Using UPET, I obtained the mean nearest-neighbour distance and formation energy of 7 crystals of space group Ima2 at the PET-MAD-S 1.6 level. These calculated values are listed in the table.

```
crystal     mean nearest-neighbour distance (Å)  formation energy (eV/atom)
AlGa2InSb4                                2.692                      −0.228
TaWSi                                     2.547                      −0.386
PbSeS                                     2.536                      −0.403
AlIn3P2N2                                 2.156                      −0.293
ZnSnN2                                    1.965                       0.302
ZnGeN2                                    1.852                       0.087
ZnSiN2                                    1.771                      −0.580
```

I see no systematic connection between the formation energy and the mean nearest-neighbour distance in these data. Of the crystals in the table, AlGa2InSb4 has the largest mean nearest-neighbour distance, 2.692 Å, and ZnSiN2 has the smallest, 1.771 Å.